### Results for crystals that contain cobalt: mean nearest-neighbour distance and formation energy

The following table summarises the mean nearest-neighbour distance and formation energy obtained so far for 11 crystals that contain cobalt. Every value comes from a calculation with PBEsol, run in VASP 6.6.1. Calculations of this kind do not show whether all of these crystals can actually be made, and some of them exist only on paper.

| crystal | structure | mean nearest-neighbour distance (Å) | formation energy (eV/atom) |
|---|---|---|---|
| LiMg2Co3O8 | R3m | 1.8891 | -1.718 |
| MnCoSn2O6 | R3 | 2.0495 | -1.392 |
| AlCo6P4 | P-6m2 | 2.2413 | -0.678 |
| CoNi4Si10 | I4/mmm | 2.3104 | -0.495 |
| Fe6CoNi | Amm2 | 2.4227 | 0.018 |
| Fe3Co2Ni6Pt | Pm | 2.4423 | -0.047 |
| CoNi2Cu | C2/m | 2.4480 | 0.053 |
| TaCo3 | R-3m | 2.4570 | -0.278 |
| Al6CoNiCu4 | P2/m | 2.4697 | -0.258 |
| TiAlCoAg | Pmmm | 2.5742 | -0.147 |
| CoAg2Sn | P4/nmm | 2.6858 | 0.056 |

The formation energy ranges from -1.718 eV/atom for LiMg2Co3O8 up to 0.056 eV/atom for CoAg2Sn. As the mean nearest-neighbour distance becomes larger, the formation energy generally becomes higher as well, though a few crystals may depart from this pattern. Against this trend, TaCo3 combines a larger mean nearest-neighbour distance than Fe6CoNi (2.4570 Å versus 2.4227 Å) with a formation energy that is lower (-0.278 eV/atom versus 0.018 eV/atom).